## Calculated refractive index, static permittivity and formation energy for crystals of space group R-3

VASP calculations at the PBEsol level provide the refractive index, static permittivity and formation energy listed here for 10 crystals of space group R-3.

```
crystal,long-wavelength refractive index,static relative permittivity,formation energy (eV/atom)
KAlC2O6,1.614,6.1,-2.04
Ba2SrTeO6,1.991,17.6,-2.46
CsBrF6,1.558,6.5,-1.63
Sr2LaTaO6,2.119,41.9,-3.19
AlInO3,2.032,12.1,-2.36
LuSbO3,2.294,20.0,-2.43
La2TiPbO6,2.523,77.0,-2.90
Mg6TeSeO12,1.846,9.4,-2.14
Ba2TaBiO6,2.387,82.0,-2.63
Al6WO12,2.075,19.9,-2.83
```

The highest formation energy in the table belongs to CsBrF6 (-1.63 eV/atom), the lowest to Sr2LaTaO6 (-3.19 eV/atom). Where the static permittivity is higher, the formation energy tends to be lower. Against the tendency, Ba2TaBiO6 has a higher static permittivity than Sr2LaTaO6 (82.0 against 41.9) and still a formation energy that is higher, -2.63 eV/atom against -3.19 eV/atom. Calculations of this kind do not show whether all of these crystals can be made, and some of them exist only on paper.